Table of effective electron mass and effective hole mass for sheets that contain selenium

We look at 6 sheets that contain selenium in this table. The effective electron mass and effective hole mass were calculated with optB88-vdW, using SIESTA. The geometry of each crystal was relaxed earlier, using PBE+D3(BJ).

| crystal | form | electron mass (mₑ) | hole mass (mₑ) |
|---|---|---|---|
| Bi3SbTe5Se | 3 layers | 0.115 | 0.510 |
| GaInSe2 | 2 layers | 0.146 | 1.821 |
| W3MoSe2S6 | single layer | 0.481 | 0.509 |
| MoSeS | single layer | 0.577 | 0.673 |
| WSeS | 4 layers | 0.578 | 0.626 |
| Cu2WSe2S2 | 2 layers | 1.329 | 0.618 |

The largest effective electron mass belongs to Cu2WSe2S2 (1.329 mₑ). The smallest effective electron mass belongs to Bi3SbTe5Se (0.115 mₑ). The effective hole mass and the effective electron mass do not follow each other in any clear way in this set.